Crystals of space group P-62m that contain fluorine: volume per atom and formation energy

Please find below the volume per atom and formation energy of 13 crystals of space group P-62m that contain fluorine, which I calculated with PBE+U in VASP. I should add that the mean atomic mass comes from the formula, not from the calculations.

```
crystal       mean atomic mass (u)  volume per atom (Å³)  formation energy (eV/atom)
Sr2Ca2Mn3F14                 32.68                 13.80                      -3.657
Sr2Ca2Co3F14                 33.25                 13.52                      -3.379
Sr4Co3F14                    37.77                 14.20                      -3.380
Ba4Mn3F14                    46.67                 16.50                      -3.671
Ba2Sr2Co3F14                 42.51                 15.05                      -3.399
Ba4Co3F14                    47.24                 16.01                      -3.383
Sr4Mn3F14                    37.20                 14.52                      -3.664
Sr4Fe3F14                    37.33                 14.49                      -3.501
CsCrF4                       43.48                 18.45                      -3.113
Ba2Sr2Ni3F14                 42.47                 14.74                      -3.402
Ba2Sr2Mn3F14                 41.94                 15.53                      -3.647
Sr4Ni3F14                    37.74                 13.86                      -3.393
Ba4Ni3F14                    47.21                 15.68                      -3.385
```

The volume per atom and the mean atomic mass tend to rise together: crystals with a larger volume per atom mostly show a higher mean atomic mass. An exception can be seen in Sr4Mn3F14, whose volume per atom (14.52 Å³) is larger than that of Sr4Co3F14 (14.20 Å³), while its mean atomic mass (37.20 u) is lower than that of Sr4Co3F14 (37.77 u). Likewise, CsCrF4 has a larger volume per atom than Ba4Co3F14, at 18.45 Å³ against 16.01 Å³, but a lower mean atomic mass, at 43.48 u against 47.24 u. In the table, CsCrF4 has the largest volume per atom and Sr2Ca2Co3F14 the smallest volume per atom, with values of 18.45 Å³ and 13.52 Å³ respectively.

Calculations of this kind do not show whether all of these crystals can actually be made, and some of them exist only on paper.